### Transverse speed of sound, bulk modulus and volume per atom of crystals of space group Immm: calculated values

For 9 crystals of space group Immm, the transverse speed of sound, bulk modulus and volume per atom were calculated with r2SCAN, using the unnamed code. The results are collected in the following table.

| crystal | transverse speed of sound (km/s) | bulk modulus (GPa) | volume per atom (Å³) |
|---|---|---|---|
| PdW2B2 | 3.029 | 311 | 11.309 |
| VNi2 | 3.356 | 235 | 11.100 |
| Sc3Al2N5 | 6.232 | 231 | 10.179 |
| Sc2AlN3 | 6.217 | 225 | 10.421 |
| VPd2 | 2.805 | 213 | 14.113 |
| Y2AlN3 | 4.248 | 180 | 12.738 |
| Mg2SnSe3 | 2.656 | 60 | 23.099 |
| Al2Se3 | 3.097 | 60 | 21.353 |
| Sn3Se2S | 2.292 | 54 | 26.372 |

As a tendency, the volume per atom decreased across the table as the transverse speed of sound increased. This did not hold for Y2AlN3 and PdW2B2. The transverse speed of sound of Y2AlN3 was higher (4.248 km/s against 3.029 km/s), while its volume per atom was larger (12.738 Å³ against 11.309 Å³). The 3 crystals that contain selenium had a mean volume per atom of 23.608 Å³, the others one of 11.643 Å³.